Crystals of space group F-43m: density and volume per atom

The following table gives calculated values of density and volume per atom for 7 crystals of space group F-43m. All calculations used PBE and were run in VASP 6.6.1.

```
crystal  density (g/cm³)  volume per atom (Å³)
GaSb5P               4.5                 37.00
In2SiS5              2.4                 35.93
Zr4Ag                5.8                 26.99
Ca2Cu5               3.6                 25.96
KZnAl4               2.7                 21.56
ZnS7                 3.1                 19.59
CdSi4O               4.3                 15.57
```

No clear trend connects the volume per atom with the density for these crystals. The density is the mean atomic mass divided by the volume per atom. With the mass in u and the volume in Å³, multiplying by 1.6605 gives the density in g/cm³. Volumes calculated with PBE are usually slightly larger than measured ones, so the densities come out slightly too low.